Effective electron mass, density, mean nearest-neighbour distance and effective hole mass across crystals of three elements

Here we give calculated effective electron mass, density, mean nearest-neighbour distance and effective hole mass for 12 crystals of three elements. All values come from rev-vdW-DF2 runs in CP2K.

```json
[
  {"crystal": "Pd3P2S8 (P-3m1)", "electron mass (mₑ)": 1.0, "density (g/cm³)": 3.582, "mean nearest-neighbour distance (Å)": 2.1284, "hole mass (mₑ)": 1.250},
  {"crystal": "Ga2PCl (P-6m2)", "electron mass (mₑ)": 0.6, "density (g/cm³)": 2.927, "mean nearest-neighbour distance (Å)": 2.4870, "hole mass (mₑ)": 1.117},
  {"crystal": "Ba3Te2Se (P-6m2)", "electron mass (mₑ)": 0.5, "density (g/cm³)": 4.991, "mean nearest-neighbour distance (Å)": 3.4456, "hole mass (mₑ)": 0.391},
  {"crystal": "GeSn3O4 (C2/m)", "electron mass (mₑ)": 0.4, "density (g/cm³)": 5.593, "mean nearest-neighbour distance (Å)": 2.0977, "hole mass (mₑ)": 1.508},
  {"crystal": "AlGaO3 (R3c)", "electron mass (mₑ)": 0.3, "density (g/cm³)": 5.148, "mean nearest-neighbour distance (Å)": 1.8977, "hole mass (mₑ)": 1.526},
  {"crystal": "Ca4P2O (I4/mmm)", "electron mass (mₑ)": 0.3, "density (g/cm³)": 2.608, "mean nearest-neighbour distance (Å)": 2.5257, "hole mass (mₑ)": 0.508},
  {"crystal": "Mg3ZnSe4 (R-3m)", "electron mass (mₑ)": 0.2, "density (g/cm³)": 4.531, "mean nearest-neighbour distance (Å)": 2.7400, "hole mass (mₑ)": 0.578},
  {"crystal": "CdPSe3 (R-3)", "electron mass (mₑ)": 0.2, "density (g/cm³)": 5.010, "mean nearest-neighbour distance (Å)": 2.3562, "hole mass (mₑ)": 0.942},
  {"crystal": "Mg3ZnSe4 (P-43m)", "electron mass (mₑ)": 0.2, "density (g/cm³)": 3.591, "mean nearest-neighbour distance (Å)": 2.5414, "hole mass (mₑ)": 0.388},
  {"crystal": "Mg3CdSe4 (P-43m)", "electron mass (mₑ)": 0.1, "density (g/cm³)": 3.736, "mean nearest-neighbour distance (Å)": 2.6165, "hole mass (mₑ)": 0.381},
  {"crystal": "InAlN2 (P3m1)", "electron mass (mₑ)": 0.1, "density (g/cm³)": 5.314, "mean nearest-neighbour distance (Å)": 1.9657, "hole mass (mₑ)": 0.706},
  {"crystal": "AlAgTe2 (I-42d)", "electron mass (mₑ)": 0.1, "density (g/cm³)": 5.177, "mean nearest-neighbour distance (Å)": 2.6931, "hole mass (mₑ)": 0.241}
]
```

Across the table, mean nearest-neighbour distance and effective hole mass mostly move in opposite directions, a larger mean nearest-neighbour distance usually meaning a smaller effective hole mass. Compare Mg3ZnSe4 (R-3m) and Mg3ZnSe4 (P-43m): Mg3ZnSe4 (R-3m) has the larger mean nearest-neighbour distance, 2.7400 Å against 2.5414 Å, yet its effective hole mass of 0.578 mₑ is larger than the 0.388 mₑ found for Mg3ZnSe4 (P-43m). A further case is Pd3P2S8 against InAlN2. With 2.1284 Å, Pd3P2S8 has the larger mean nearest-neighbour distance (against 1.9657 Å), but its effective hole mass is larger, at 1.250 mₑ compared with 0.706 mₑ. Mean effective hole mass: 1.181 mₑ for the 3 crystals that contain oxygen, 0.666 mₑ for the others. Compare Ga2PCl and Ca4P2O. Their mean nearest-neighbour distances are close, 2.4870 Å and 2.5257 Å, yet their effective hole masses are 1.117 mₑ and 0.508 mₑ.